### Distance to the site's neighbours, change in volume per atom, substitution energy and density of states near the Fermi level for a set of aluminium-doped crystals

For 9 aluminium-doped crystals, distance to the site's neighbours, change in volume per atom, substitution energy and density of states near the Fermi level were computed at the PBEsol level using the unnamed code and are summarized in the table.

```
crystal,crystal structure,defect,mean distance to neighbours (Å),change in volume (%),substitution energy (eV),DOS within 0.4 eV of the Fermi level (states/eV per atom)
MgCo3O4,P2/m,"Al-doped, cell of 32 atoms",1.926,0.27,-4.422,0.674
W4Si5Ge3,Amm2,"Al-doped, cell of 24 atoms",2.669,-0.08,-0.510,0.209
CaPd5Se,P4/mmm,"Al-doped, cell of 28 atoms",2.773,-1.96,-0.394,0.363
SrGa2Au2,Cmme,"Al-doped, cell of 30 atoms",2.569,-0.15,-0.161,0.419
W,bcc,"Al-doped, cell of 32 atoms",2.754,-0.25,-0.021,0.428
Ti2GaN,P6_3/mmc,"Al-doped, cell of 32 atoms",2.876,0.21,0.241,0.427
MoSi2,I4/mmm,"Al-doped, cell of 27 atoms",2.633,0.61,0.376,0.205
HfNi2Si2,I4/mmm,"Al-doped, cell of 25 atoms",2.402,1.32,1.087,0.438
Cr3Si,Pm-3n,"Al-doped, cell of 32 atoms",2.527,0.64,1.270,0.672
```

The distance to the site's neighbours ranges from 1.926 Å for Al-doped MgCo3O4 to 2.876 Å for Al-doped Ti2GaN. In most cases the change in volume per atom is smaller where the distance to the site's neighbours is larger. Compared with Al-doped SrGa2Au2, Al-doped Ti2GaN has a larger distance to the site's neighbours (2.876 Å against 2.569 Å), while its change in volume per atom is larger (0.21 % against −0.15 %). Despite similar distance to the site's neighbours (2.773 Å for Al-doped CaPd5Se, 2.754 Å for Al-doped W), the change in volume per atom differs markedly: −1.96 % against −0.25 %.

Defect energies are computed for neutral defects, using the pure elements as the reference for exchanged atoms.